Films with (0001) faces: surface energy and mean nearest-neighbour distance

Here we look at 11 films with (0001) faces. Their surface energy and mean nearest-neighbour distance were calculated with PBEsol, using GPAW 26.7.0, and are collected in the table.

```
crystal      crystal structure    film  surface energy (J/m²)  mean nearest-neighbour distance (Å)
Na3Sb(0001)           P6_3/mmc  18.9 Å                    0.3                                 3.09
Cd(0001)                   hcp   7.9 Å                    0.4                                 2.99
Te(0001)                P3_221   9.9 Å                    0.5                                 2.80
Zn(0001)                   hcp   7.2 Å                    0.5                                 2.61
MoSi2(0001)             P6_222  13.1 Å                    2.3                                 2.50
Ti(0001)                   hcp  13.7 Å                    2.2                                 2.75
WSi2(0001)              P6_222   8.8 Å                    2.2                                 2.49
VSi2(0001)              P6_422   6.3 Å                    2.4                                 2.48
Si3N4(0001)             P6_3/m   4.4 Å                    3.0                                 1.68
Ge3N4(0001)             P6_3/m   7.7 Å                    2.2                                 1.81
Li3Bi(0001)           P6_3/mmc  12.7 Å                    0.4                                 2.73
```

The mean nearest-neighbour distance ranges from 1.68 Å for Si3N4(0001) up to 3.09 Å for Na3Sb(0001). Here the mean nearest-neighbour distance and the surface energy tend to move in opposite directions. Not every pair follows this. Although Te(0001) has a larger mean nearest-neighbour distance than Li3Bi(0001) (2.80 Å against 2.73 Å), its surface energy is higher (0.5 J/m² against 0.4 J/m²). The trend also fails for MoSi2(0001) and Ge3N4(0001): MoSi2(0001) has the larger mean nearest-neighbour distance of the two (2.50 Å against 1.81 Å), but its surface energy is higher, 2.3 J/m² compared with 2.2 J/m² for Ge3N4(0001).